Elastic constant C12 and shear modulus of crystals of four elements

This page collects calculated elastic constant C12 and shear modulus for 12 crystals of four elements. The calculations were carried out in VASP 6.6.1 at the PBE level.

```
crystal     structure  C12 (GPa)  shear modulus (GPa)
AlNiWMo         F-43m        191                46.63
AlGaCoRu         P4mm        131                99.38
Mg3Zn2CdO6       P3m1         89                37.01
AlGaIn2S6       P-6m2         73                29.08
Sr2MgBiO6       Fm-3m         58                53.39
Li2PbTeO6          R3         53                64.03
Mg3Cd3SeS5       P3m1         44                17.67
Ga2InAs2P        P3m1         34                35.27
MgHgTeSe         P3m1         32                13.38
Al2GaInP4       P-4m2         29                42.95
Cs2LiLaI6       Fm-3m          9                 5.56
CsRbHfCl6       F-43m          7                 4.62
```

In general, the shear modulus is higher where the elastic constant C12 is higher. An exception is found for Mg3Zn2CdO6 and Li2PbTeO6: the elastic constant C12 of Mg3Zn2CdO6 is higher (89 GPa against 53 GPa), yet its shear modulus is lower (37.01 GPa against 64.03 GPa).

Another exception is given by AlGaIn2S6 and Al2GaInP4. The higher elastic constant C12 is found for AlGaIn2S6 (73 GPa against 29 GPa), but its shear modulus of 29.08 GPa is lower than the 42.95 GPa of Al2GaInP4. The elastic constant C12 of AlNiWMo, 191 GPa, is the highest value in the table. At the other end, 7 GPa is obtained for CsRbHfCl6. A mean elastic constant C12 of 106 GPa is found for the 4 crystals that contain aluminium, compared with 41 GPa for the rest.